**Table of band gap, maximum zone-centre phonon frequency without LO shift and minimum optical phonon frequency for crystals that contain antimony**

SIESTA 5.4.2 calculations with PBE gave the band gap, maximum zone-centre phonon frequency without LO shift and minimum optical phonon frequency of the 8 crystals that contain antimony in the table.

| crystal | band gap (eV) | max. phonon at Γ, no LO shift (cm⁻¹) | min. optical phonon at Γ (cm⁻¹) |
|---|---|---|---|
| InAuSb2 (P3m1) | 0.000 | 159.4 | 23.2 |
| GaInSbP (R3m) | 0.000 | 320.3 | 49.7 |
| Cu3SbP (Pmm2) | 0.000 | 341.9 | 61.3 |
| Al4SbAs2P (Cm) | 1.031 | 401.8 | 63.6 |
| LiMgSb (half-Heusler) | 0.000 | 412.1 | 132.5 |
| B3Sb2As (I-4m2) | 0.895 | 638.5 | 117.5 |
| Ba2TaSbO6 (R-3) | 1.956 | 735.4 | -36.5 |
| K2NbSbO6 (Fm-3m) | 1.477 | 808.6 | 129.8 |

Sorting by band gap roughly sorts by maximum zone-centre phonon frequency without LO shift as well, with higher maximum zone-centre phonon frequencies without LO shift mostly among crystals of larger band gap. An exception: Al4SbAs2P has a larger band gap than LiMgSb (1.031 eV against 0.000 eV), yet its maximum zone-centre phonon frequency without LO shift is lower (401.8 cm⁻¹ against 412.1 cm⁻¹).

A negative frequency in this table stands for an imaginary frequency, so the structure is not stable in this form. Such calculations cannot tell whether all of these crystals can be prepared. Some of them are known only on paper.